All values in the following table come from PET-OMat-S calculations in UPET and give the elastic constant C13, elastic constant C44 and mean nearest-neighbour distance of 17 elemental crystals.

| crystal | structure | C13 (GPa) | C44 (GPa) | mean nearest-neighbour distance (Å) |
|---|---|---|---|---|
| Na | I4/mmm | 7 | 6 | 3.6337 |
| Ca | I4/mmm | 15 | 13 | 3.7963 |
| Au | hcp | 115 | 15 | 2.9159 |
| Y | hcp | 23 | 18 | 3.5373 |
| Y | P6_3/mmc | 19 | 19 | 3.5595 |
| Gd | hcp | 14 | 20 | 3.5579 |
| Al | P6_3/mmc | 55 | 21 | 2.8397 |
| In | I4/mmm | 31 | 22 | 3.3441 |
| Zr | hcp | 62 | 28 | 3.1822 |
| Mg | I4/mmm | 34 | 31 | 3.0931 |
| Zr | P6/mmm | 44 | 34 | 2.9926 |
| Hf | hcp | 66 | 53 | 3.1316 |
| Pa | I4/mmm | 20 | 65 | 3.1502 |
| Ir | hcp | 219 | 73 | 2.7316 |
| Be | hcp | 19 | 143 | 2.2038 |
| Ru | hcp | 158 | 156 | 2.6589 |
| C | R-3 | 44 | 452 | 1.4978 |

Crystals with a higher elastic constant C44 mostly have a smaller mean nearest-neighbour distance, although the trend is not strict. In and Au break the pattern: In has the higher elastic constant C44 of the two (22 GPa versus 15 GPa), and still its mean nearest-neighbour distance (3.3441 Å) is larger than that of Au (2.9159 Å). The elastic constant C44 ranges from 6 GPa for Na up to 452 GPa for C.